Table of density of states near the Fermi level, formation energy and mean nearest-neighbour distance for crystals that contain silicon

For 8 crystals that contain silicon, I computed the density of states near the Fermi level, formation energy and mean nearest-neighbour distance with VASP at the PBEsol level, and the results are collected in the following table. The column of mean atomic masses is derived from the formulas alone.

| crystal | structure | DOS within 0.2 eV of the Fermi level (states/eV per atom) | formation energy (eV/atom) | mean atomic mass (u) | mean nearest-neighbour distance (Å) |
|---|---|---|---|---|---|
| InAuSi | I4mm | 0.427 | 0.1441 | 113.29 | 2.7988 |
| Si2Sn3Pb3 | P3m1 | 0.233 | 0.2843 | 129.24 | 2.6950 |
| TiSiGe | C2/c | 0.363 | -0.5731 | 49.53 | 2.5637 |
| ZrNbSi4 | Amm2 | 0.446 | -0.6175 | 49.41 | 2.5392 |
| TiVSi2Ge2 | F222 | 0.350 | -0.4670 | 50.04 | 2.5347 |
| Zr2NiPtSi4 | Pm | 0.536 | -0.5827 | 68.57 | 2.4855 |
| PrMnCoSi2 | I-4m2 | 1.986 | -0.6370 | 62.19 | 2.4287 |
| Co5PtSi3 | Amm2 | 0.970 | -0.4200 | 63.78 | 2.2482 |

The formation energy ranges from -0.6370 eV/atom for PrMnCoSi2 to 0.2843 eV/atom for Si2Sn3Pb3. As a tendency, the formation energy and the mean atomic mass rise together: the crystals whose formation energy is higher are mostly those whose mean atomic mass is higher. TiSiGe does not fit this tendency: its formation energy is higher than that of PrMnCoSi2 (-0.5731 eV/atom against -0.6370 eV/atom), yet its mean atomic mass is lower (49.53 u against 62.19 u).